The table lists the density, effective hole mass and effective electron mass of 7 crystals that contain niobium. All values were calculated with AM05 in SIESTA.

\begin{tabular}{lrrrr}
\hline
crystal & structure & density (g/cm³) & hole mass (mₑ) & electron mass (mₑ) \\
\hline
Nb2S5 & Pmmn & 2.961 & 1.1 & 0.423 \\
Nb2O5 & Pmmn & 4.511 & 2.0 & 0.592 \\
SrLi2TaNbO7 & P4/mmm & 5.666 & 1.7 & 0.395 \\
SrLi2TaNbO7 & I4mm & 5.672 & 1.6 & 0.413 \\
NaLiTaNbO6 & R3 & 5.804 & 2.7 & 1.130 \\
Rb2KTaNb2O9 & P3m1 & 6.050 & 1.6 & 0.641 \\
AgNbO3 & cubic perovskite & 6.659 & 1.5 & 0.366 \\
\hline
\end{tabular}

For these crystals, knowing the density does not help to guess the effective electron mass.

Keep in mind that some of these crystals exist only on paper. The calculations do not show which of them can be made.